### Computed maximum atomic spin moment and formation energy: crystals of space group I4/mmm

For 10 crystals of space group I4/mmm, maximum atomic spin moment and formation energy were calculated with PBEsol, using VASP. The mean atomic mass follows directly from the composition and was not calculated.

| crystal | max. spin moment of an atom (μB) | formation energy (eV/atom) | mean atomic mass (u) |
|---|---|---|---|
| CrBe12 | 1.6 | −0.046 | 12.3 |
| Mg4MnO5 | 4.2 | −2.492 | 23.2 |
| Mn5Co3 | 0.2 | −0.005 | 56.4 |
| TiTa2Cr2C5 | 1.7 | −0.345 | 57.4 |
| Sm2CuO4 | 5.0 | −2.524 | 61.2 |
| Co2NiAg | 1.7 | 0.328 | 71.1 |
| CoCu2Ag | 1.4 | 0.297 | 73.5 |
| ZrFe2Sn2 | 2.5 | 0.014 | 88.1 |
| NdAu2Ge2 | 3.1 | −0.586 | 136.7 |
| Fe2PdPt5 | 3.2 | −0.168 | 149.2 |

Sm2CuO4 has the largest maximum atomic spin moment in the table, 5.0 μB, and Mn5Co3 the smallest, 0.2 μB. A smaller maximum atomic spin moment is mostly found in crystals whose formation energy is higher. Co2NiAg does not fit this trend. Its formation energy is higher than that of Mn5Co3 (0.328 eV/atom against −0.005 eV/atom), yet its maximum atomic spin moment is larger (1.7 μB against 0.2 μB). The 3 crystals that contain cobalt have a mean maximum atomic spin moment of 1.1 μB, the others one of 3.0 μB.